The unnamed code was used with PBEsol for all entries. The table holds gap between filled and empty levels, maximum shift of a host atom and defect formation energy. It covers 11 oxygen vacancies.

```
crystal,crystal structure,defect,gap between filled and empty levels (eV),max. shift of a host atom (Å),defect formation energy (eV)
Al2O3,R-3c,"O vacancy, cell of 39 atoms",4.05,0.1,6.92
TaNbAl2N4O2,P1,"O vacancy (next to 1 Al and 1 Ta), cell of 29 atoms",1.63,0.3,5.91
GeSnO4,P2/c,"O vacancy (next to 2 Ge and 1 Sn), cell of 23 atoms",1.46,0.5,3.75
Sc3AlO6,R3,"O vacancy (site 2 of 2), cell of 39 atoms",1.42,0.0,6.68
TaAlO4,P2/c,"O vacancy (next to 1 Al and 2 Ta), cell of 23 atoms",0.98,0.1,6.30
Zn3CdO4,P3m1,"O vacancy (site 3 of 4), cell of 31 atoms",0.87,0.3,1.88
HfTiO4,C2/m,"O vacancy (site 2 of 4), cell of 35 atoms",0.62,0.2,6.05
ScTaPb2O6,Amm2,"O vacancy (next to 1 Ta), cell of 29 atoms",0.40,0.6,5.40
Ba2TaGaO6,P4/mmm,"O vacancy (next to 1 Ga and 1 Ta), cell of 29 atoms",0.00,0.5,5.47
V2CuO6,P-1,"O vacancy (site 3 of 3), cell of 35 atoms",0.00,0.6,2.64
WMoO6,Pc,"O vacancy (site 1 of 6), cell of 31 atoms",0.00,0.4,3.80
```

The top value of the defect formation energy belongs to the O vacancy in Al2O3: 6.92 eV. The bottom value belongs to the O vacancy in Zn3CdO4: 1.88 eV. The maximum shift of a host atom tends to go against the defect formation energy. Crystals whose defect formation energy is higher mostly have a maximum shift of a host atom that is smaller. Not every pair fits. The O vacancy in ScTaPb2O6 has the higher defect formation energy, 5.40 eV compared with 1.88 eV for the O vacancy in Zn3CdO4. Its maximum shift of a host atom, 0.6 Å, is larger than the 0.3 Å of the O vacancy in Zn3CdO4. Split the table into two groups. The 4 crystals that contain aluminium have a mean defect formation energy of 6.45 eV. The rest average 4.14 eV. Each defect is neutral. The energies assume that atoms go to or come from the pure elements.